## Density of states near the Fermi level and Fermi velocity across crystals of space group R-3m that contain carbon

The following table covers 10 crystals of space group R-3m that contain carbon and gives their density of states near the Fermi level and Fermi velocity as calculated with r2SCAN in the unnamed plane-wave code. Before these runs, PBEsol relaxes each crystal structure. The formula alone sets the mean atomic mass, so this column is not a calculated result.

| crystal | DOS within 0.2 eV of the Fermi level (states/eV per atom) | mean Fermi velocity (×10⁵ m/s) | mean atomic mass (u) |
|---|---|---|---|
| TiCrC2 | 0.438 | 3.1 | 31 |
| ZrVC2 | 0.417 | 4.3 | 42 |
| TiVC2 | 0.398 | 4.3 | 31 |
| NbVC2 | 0.412 | 5.0 | 42 |
| TiWC2 | 0.286 | 6.4 | 64 |
| Ti2CN | 0.309 | 6.4 | 30 |
| TaNbC2 | 0.322 | 7.9 | 74 |
| HfTaC2 | 0.261 | 7.9 | 96 |
| Zr2CN | 0.235 | 8.6 | 52 |
| Hf2CN | 0.214 | 9.5 | 96 |

Crystals with a higher Fermi velocity mostly have a lower density of states near the Fermi level. TaNbC2 and TiWC2 go the other way. TaNbC2 has the higher Fermi velocity, 7.9 ×10⁵ m/s against 6.4 ×10⁵ m/s, and still its density of states near the Fermi level is higher, 0.322 states/eV per atom against 0.286 states/eV per atom.